Computed values of mean nearest-neighbour distance and maximum zone-centre phonon frequency without LO shift for crystals of space group R-3m

For 9 crystals of space group R-3m, the table gives the mean nearest-neighbour distance and maximum zone-centre phonon frequency without LO shift as calculated with PBE in the unnamed plane-wave code.

```
crystal     mean nearest-neighbour distance (Å)  max. phonon at Γ, no LO shift (cm⁻¹)
Cs4NbBiI12                                3.169                                 188.4
AlAu                                      2.711                                 229.2
Ni3Ru                                     2.517                                 270.1
Y3InN4                                    2.421                                 552.9
HfNbO4                                    2.180                                 568.0
Y3GaN4                                    2.363                                 570.5
Y3AlN4                                    2.343                                 603.4
V2O5                                      1.670                                1032.2
B13C2                                     1.639                                1540.0
```

Crystals with a larger mean nearest-neighbour distance tend to have a lower maximum zone-centre phonon frequency without LO shift, though not without exception. Y3GaN4 and HfNbO4 depart from this pattern. The mean nearest-neighbour distance is larger for Y3GaN4 (2.363 Å) than for HfNbO4 (2.180 Å), yet the maximum zone-centre phonon frequency without LO shift of Y3GaN4, at 570.5 cm⁻¹, is higher than the 568.0 cm⁻¹ found for HfNbO4.

For Y3AlN4 603.4 cm⁻¹, Y3GaN4 570.5 cm⁻¹, Y3InN4 552.9 cm⁻¹, the maximum zone-centre phonon frequency without LO shift decreases each time the changing element is replaced by the one below it in the group. With 1540.0 cm⁻¹, B13C2 has the highest maximum zone-centre phonon frequency without LO shift of all, while the maximum zone-centre phonon frequency without LO shift of Cs4NbBiI12, 188.4 cm⁻¹, is the lowest in the table.